# Calculated minimum direct gap, formation energy, lattice parameter a and lattice parameter b for crystals of space group Pm that contain nitrogen

This brief covers 7 crystals of space group Pm that contain nitrogen. The minimum direct gap, formation energy, lattice parameter a and lattice parameter b in the table come from my optB88-vdW calculations in CP2K.

```json
[
  {"crystal": "GeSn5N8", "minimum direct gap (eV)": 0.179, "formation energy (eV/atom)": 0.2303, "a (Å)": 8.764, "b (Å)": 3.422},
  {"crystal": "SiGe3SnPbN8", "minimum direct gap (eV)": 0.735, "formation energy (eV/atom)": 0.0466, "a (Å)": 8.136, "b (Å)": 3.219},
  {"crystal": "ZrSiGe3SnN8", "minimum direct gap (eV)": 1.353, "formation energy (eV/atom)": -0.3936, "a (Å)": 8.125, "b (Å)": 3.209},
  {"crystal": "HfSiGe3SnN8", "minimum direct gap (eV)": 1.416, "formation energy (eV/atom)": -0.4402, "a (Å)": 8.048, "b (Å)": 3.204},
  {"crystal": "Hf5GeN8", "minimum direct gap (eV)": 1.353, "formation energy (eV/atom)": -1.6008, "a (Å)": 8.012, "b (Å)": 3.496},
  {"crystal": "Si5GeN8", "minimum direct gap (eV)": 4.279, "formation energy (eV/atom)": -1.0514, "a (Å)": 7.707, "b (Å)": 2.957},
  {"crystal": "AlGaIn2N4", "minimum direct gap (eV)": 0.745, "formation energy (eV/atom)": -0.5797, "a (Å)": 5.494, "b (Å)": 3.355}
]
```

I see a tendency for a higher formation energy to go with a smaller minimum direct gap. It is not without exceptions. I note an exception in ZrSiGe3SnN8 and AlGaIn2N4. The formation energy is −0.3936 eV/atom for ZrSiGe3SnN8 and −0.5797 eV/atom for AlGaIn2N4, and the minimum direct gap is 1.353 eV and 0.745 eV, so the minimum direct gap of ZrSiGe3SnN8 is larger. For the 4 entries that contain tin, the mean minimum direct gap comes to 0.921 eV. For the others it is 2.126 eV.